**Results for crystals of space group Cmmm that contain germanium: lattice parameter b, Young's modulus and band gap**

This table collects calculated lattice parameter b, Young's modulus and band gap for 9 crystals of space group Cmmm that contain germanium, obtained with r2SCAN in the unnamed plane-wave code.

| crystal | b (Å) | Young's modulus (GPa) | band gap (eV) |
|---|---|---|---|
| SiGeO4 | 6.111 | 452 | 4.1 |
| TiGeO4 | 6.420 | 338 | 1.7 |
| ZrGeO4 | 6.678 | 296 | 2.0 |
| Mn3Cd2Re3Ge4 | 9.678 | 168 | 0.0 |
| GeSnO4 | 6.544 | 302 | 1.8 |
| Si2GeSnO8 | 6.283 | 397 | 3.5 |
| MnCd2Re5Ge4 | 9.592 | 214 | 0.0 |
| Hf2SiGeO8 | 6.569 | 338 | 2.2 |
| HfGeO4 | 6.638 | 315 | 2.3 |

The Young's modulus generally runs against the lattice parameter b: a larger lattice parameter b mostly comes with a lower Young's modulus. Compare Hf2SiGeO8 and GeSnO4: the lattice parameter b is 6.569 Å for Hf2SiGeO8 and 6.544 Å for GeSnO4, yet the Young's modulus of Hf2SiGeO8, 338 GPa, is higher than that of GeSnO4, 302 GPa. Of all entries, SiGeO4 has the highest Young's modulus, 452 GPa, and Mn3Cd2Re3Ge4 the lowest, 168 GPa. In the series TiGeO4 338 GPa, ZrGeO4 296 GPa, HfGeO4 315 GPa, one element moves down its group, but the Young's modulus neither rises nor falls throughout.